Table: surface energy and mean nearest-neighbour distance for films that contain tantalum

All values below come from PET-OMAD-S calculations in UPET and give the surface energy and mean nearest-neighbour distance of 11 films that contain tantalum.

| crystal | crystal structure | film | surface energy (J/m²) | mean nearest-neighbour distance (Å) |
|---|---|---|---|---|
| TaNO(010) | P2_1/c | 7.6 Å | 3.164 | 1.969 |
| TaWMo2(110) | Heusler | 9.1 Å | 3.135 | 2.662 |
| ZrTaN(100) | P4/nmm | 4.6 Å | 2.258 | 2.086 |
| TaPbS2(11-20) | P6_3/mmc | 5.1 Å | 1.079 | 2.497 |
| Ti2TaW3(11-20) | P3m1 | 4.5 Å | 2.663 | 2.553 |
| ScTaB2(100) | Pmn2_1 | 7.8 Å | 2.923 | 2.061 |
| TaAlRu2(110) | P4/mmm | 4.4 Å | 2.458 | 2.542 |
| MgTaN2(110) | P4/mmm | 10.9 Å | 1.194 | 2.119 |
| TiTaSi2Ge2(100) | C2 | 8.5 Å | 1.837 | 2.560 |
| TaV4(110) | C2/m | 12.2 Å | 2.523 | 2.431 |
| ScTaC2(11-20) | R-3m | 4.8 Å | 3.597 | 2.158 |

The mean nearest-neighbour distance and the surface energy show no clear relation here. The surface energy is highest for ScTaC2(11-20), at 3.597 J/m², and lowest for TaPbS2(11-20), at 1.079 J/m².